Using CP2K 2026.2 with PBE, we calculated the band gap and effective electron mass of 10 crystals that contain potassium. The results are tabulated here. Before the present calculations, each structure was relaxed with PBEsol. The mean atomic mass is not a calculated result but follows from the formula.

| crystal | band gap (eV) | mean atomic mass (u) | electron mass (mₑ) |
|---|---|---|---|
| K3Cr2CuO8 (P-3m1) | 1.10 | 29.49 | 2.28 |
| KLaZr2O6 (I-42m) | 3.67 | 45.64 | 2.03 |
| KNaTeO3 (P3) | 3.43 | 39.61 | 1.36 |
| KRhO2 (R-3m) | 1.36 | 43.50 | 1.03 |
| K4CuAgP2 (C2/m) | 1.18 | 48.72 | 0.37 |
| K2PdC2 (P-3m1) | 1.33 | 41.73 | 0.36 |
| K4TeSe (R-3m) | 2.09 | 60.49 | 0.31 |
| K4AgAuP2 (Cm) | 1.05 | 65.40 | 0.29 |
| K2NbSbO6 (Pmm2) | 0.45 | 38.89 | 0.23 |
| K3TaSb2O9 (Cmmm) | 0.37 | 45.72 | 0.22 |

A larger band gap mostly goes with a larger effective electron mass, though not in every case. This does not hold for K4TeSe and K3Cr2CuO8: K4TeSe has the larger band gap (2.09 eV against 1.10 eV), but its effective electron mass is smaller (0.31 mₑ against 2.28 mₑ). Across the set, band gap spans 0.37 eV (K3TaSb2O9) to 3.67 eV (KLaZr2O6).